I calculated the mean nearest-neighbour distance and formation energy of 7 crystals of space group Cm with PBE in VASP 6.6.1, and the table below lists the results.

| crystal | mean nearest-neighbour distance (Å) | formation energy (eV/atom) |
|---|---|---|
| Si6GeC5 | 1.9319 | 0.020 |
| Al2GaInSe6 | 2.4671 | -0.631 |
| ZnCd4HgS6 | 2.4986 | -0.565 |
| ScInS3 | 2.5369 | -1.155 |
| ScAl2GaSb4 | 2.7161 | -0.193 |
| In3Sb2As | 2.7594 | -0.148 |
| Sn2Pb3SeS4 | 2.9259 | -0.488 |

In this set the formation energy is lowest for ScInS3 (-1.155 eV/atom) and highest for Si6GeC5 (0.020 eV/atom). Knowing the formation energy of a crystal in this table tells me little about its mean nearest-neighbour distance. Averaged over the 3 crystals that contain sulfur, the formation energy is -0.736 eV/atom. For the rest it is -0.238 eV/atom.